This table gives calculated values of mean nearest-neighbour distances for 12 crystals that contain germanium. The calculations were done with r2SCAN in VASP. The mean atomic mass is included for comparison. It follows from the formula rather than from the calculations.

```
crystal        structure  mean nearest-neighbour distance (Å)  mean atomic mass (u)
GeSn3Se4            Imma                                 2.69                 93.08
SiGe5Sn4             R3m                                 2.57                 86.61
VGe2Sb               R3m                                 2.59                 79.49
Mg2Ge2Te3SeS2         Cm                                 2.53                 71.98
Si5Ge3Sn4             Cm                                 2.48                 69.43
BaAg2GeS4          I-42m                                 2.44                 69.24
Ag2GeS3             Imm2                                 2.32                 64.09
Ti2SiGe3              Cm                                 2.45                 56.95
Co4SiGe            P-6m2                                 2.30                 56.07
Ti3NbSi2Ge2         Pmm2                                 2.69                 54.74
Ni4Si3Ge            Pmm2                                 2.33                 48.96
CaAlGe             P-6m2                                 2.73                 46.56
```

The mean nearest-neighbour distance ranges from 2.30 Å for Co4SiGe up to 2.73 Å for CaAlGe. Sorting the table by mean atomic mass does not put the mean nearest-neighbour distance into any recognisable order.